Volume per atom and elastic constant C12 for a set of crystals that contain indium

This section reports volume per atom and elastic constant C12 of 9 crystals that contain indium, computed with SevenNet-l3i5+D3(BJ) in SevenNet 0.13.0. Mean atomic masses follow from the formula of each crystal and are not results of the calculations.

```
crystal    structure  mean atomic mass (u)  volume per atom (Å³)  C12 (GPa)
ScAlIn2O6         R3                    40                 11.38     145.57
AlIn3N4         P3m1                    53                 14.39     111.58
AlIn3P4         P3m1                    62                 24.20      40.41
GaInS2           R3m                    62                 24.00      37.26
In5AsP4          R3m                    77                 26.16      44.96
AlIn3As4        P3m1                    84                 27.07      42.45
In2SeS         P-6m2                    85                 28.09      35.39
GaIn3Se4        P3m1                    91                 28.47      31.46
GaInSb2         P3m1                   107                 31.68      31.47
```

In this table the elastic constant C12 is highest for ScAlIn2O6 and lowest for GaIn3Se4, with values of 145.57 GPa and 31.46 GPa. There is a tendency for the elastic constant C12 to be lower in crystals whose mean atomic mass is higher, with some exceptions. AlIn3As4 and GaInS2 do not follow this tendency. AlIn3As4 has the higher mean atomic mass (84 u against 62 u), but its elastic constant C12 (42.45 GPa) is higher than that of GaInS2 (37.26 GPa). Along the series AlIn3N4 111.58 GPa, AlIn3P4 40.41 GPa, AlIn3As4 42.45 GPa, the elastic constant C12 rises at some steps and falls at others. The 4 crystals that contain aluminium have a mean elastic constant C12 of 85.00 GPa. For the others the mean is 36.11 GPa.